Results for crystals of space group P3m1: band gap and formation energy

Below are the calculated band gap and formation energy of 6 crystals of space group P3m1. The calculations used PBE as implemented in Quantum ESPRESSO 7.5. The mean atomic mass is not a result of the calculations, but follows directly from the chemical formula.

| crystal | band gap (eV) | formation energy (eV/atom) | mean atomic mass (u) |
|---|---|---|---|
| ZrHfAsC | 0.0 | −0.83 | 89.16 |
| ZrTiMo4N6 | 0.0 | −0.74 | 50.58 |
| MgZn3Cd2O6 | 0.2 | −1.44 | 45.10 |
| Mg3SeS2 | 2.6 | −1.37 | 36.00 |
| TiCr4CN4 | 0.0 | −0.54 | 32.39 |
| ScAlGaN3 | 1.4 | −0.97 | 30.61 |

Crystals with a larger band gap tend to have a lower formation energy, though not in every case. The comparison of Mg3SeS2 with MgZn3Cd2O6 runs against the tendency: the band gap of Mg3SeS2 is larger (2.6 eV against 0.2 eV), whereas its formation energy is higher (−1.37 eV/atom against −1.44 eV/atom).